Computed electron affinity, ionisation energy and minimum direct gap of films that contain sodium

The table lists the electron affinity, ionisation energy and minimum direct gap of 8 films that contain sodium. I calculated all values with LDA in Quantum ESPRESSO. I took the structures from an earlier relaxation with PBEsol.

| crystal | crystal structure | film | electron affinity (eV) | ionisation energy (eV) | minimum direct gap (eV) |
|---|---|---|---|---|---|
| NaSi2N3(110) | Cmc2_1 | 9.5 Å | 1.66 | 4.78 | 3.330 |
| NaAsBrF5(001) | – | 8 Å, Br at the surface | 4.85 | 7.59 | 2.746 |
| NaYSO(11-20) | P3m1 | 4.2 Å | 2.53 | 5.13 | 2.809 |
| Na2O(111) | antifluorite | 16.0 Å | 1.70 | 3.40 | 1.706 |
| Na3Sb(0001) | P6_3/mmc | 18.9 Å | 2.56 | 3.02 | 0.457 |
| NaBr(110) | rock salt | 12.6 Å | 2.73 | 6.17 | 3.448 |
| NaAsF6(001) | – | 8 Å, F at the surface | 5.11 | 10.18 | 5.069 |
| NaGaTe2(101) | I4/mcm | 15.5 Å | 4.46 | 5.05 | 0.709 |

In this set, NaAsF6(001) has the largest minimum direct gap and Na3Sb(0001) the smallest minimum direct gap, with values of 5.069 eV and 0.457 eV. The minimum direct gap and the ionisation energy tend to move together in this set: crystals with a larger minimum direct gap usually have a higher ionisation energy. NaSi2N3(110) does not follow this: its minimum direct gap is larger than that of NaAsBrF5(001) (3.330 eV against 2.746 eV), yet its ionisation energy is lower (4.78 eV against 7.59 eV).